Calculated density of states near the Fermi level, change in volume per atom and distance to the site's neighbours of point defects in crystals that contain silicon

For 8 point defects in crystals that contain silicon, the table gives the density of states near the Fermi level, change in volume per atom and distance to the site's neighbours as obtained from r2SCAN+D3(BJ)-ATM calculations carried out with the unnamed code.

| crystal | crystal structure | defect | DOS within 0.4 eV of the Fermi level (states/eV per atom) | change in volume (%) | mean distance to neighbours (Å) |
|---|---|---|---|---|---|
| Si3C | Imm2 | 8.33% B | 0.09 | −5.74 | 1.70 |
| TaSiC2 | P3m1 | In-doped, cell of 32 atoms | 0.17 | 2.77 | 2.17 |
| TaW2Si6 | C2/m | Sc-doped, cell of 45 atoms | 0.20 | 0.66 | 2.69 |
| PdPtSi2 | P2_1/m | As-doped, −3% biaxial strain in the (010) plane, cell of 32 atoms | 0.23 | 0.83 | 2.65 |
| ZrHfTi2Si8 | Cm | 25% Ta | 0.29 | 0.43 | 2.69 |
| WSiC2 | P3m1 | Al-doped, cell of 48 atoms | 0.32 | 0.64 | 2.00 |
| ScZnSi | P-6m2 | 8.33% Ti | 0.38 | −1.38 | 2.85 |
| Ti3IrSi4 | Pm | 25% Bi | 0.56 | 15.28 | 2.92 |

As a rule, though not always, a crystal with a higher density of states near the Fermi level also has a larger distance to the site's neighbours. An exception is found in Al-doped WSiC2 and Sc-doped TaW2Si6, where the crystal with the higher density of states near the Fermi level, Al-doped WSiC2 (0.32 states/eV per atom against 0.20 states/eV per atom), has the smaller distance to the site's neighbours, 2.00 Å against 2.69 Å.

Among the entries, 3 crystals contain carbon. Their distance to the site's neighbours averages 1.96 Å, while the others average 2.76 Å. Of the crystals listed, Ti3IrSi4 with 25% Bi has the largest distance to the site's neighbours, 2.92 Å, and Si3C with 8.33% B the smallest, 1.70 Å.